This table lists the density and volume per atom of 7 crystals that contain aluminium, calculated with MACE-MPA-0 in MACE. The column of mean atomic mass is computed from composition, not from the calculations.

| crystal | structure | density (g/cm³) | mean atomic mass (u) | volume per atom (Å³) |
|---|---|---|---|---|
| AlH3 | Pnnm | 1.26 | 7.5 | 9.89 |
| Al2GaN3 | Cmc2_1 | 4.16 | 27.6 | 11.02 |
| Al2InN3 | Cmc2_1 | 4.82 | 35.1 | 12.11 |
| Al4CoNi | I422 | 4.50 | 37.6 | 13.87 |
| AlCu | Cmmm | 5.43 | 45.3 | 13.83 |
| Al4CuPd | P4/mmm | 4.50 | 46.3 | 17.09 |
| TaNbAl2Pb4O12 | I4/mmm | 8.78 | 67.4 | 12.76 |

Crystals with a larger volume per atom tend to have a higher mean atomic mass as well, although the relation is not strict. Al4CoNi and TaNbAl2Pb4O12 run against the tendency: with a volume per atom of 13.87 Å³ against 12.76 Å³, Al4CoNi has the larger volume per atom, whereas its mean atomic mass, 37.6 u against 67.4 u, is lower. Values of the volume per atom lie between 9.89 Å³, for AlH3, and 17.09 Å³, for Al4CuPd.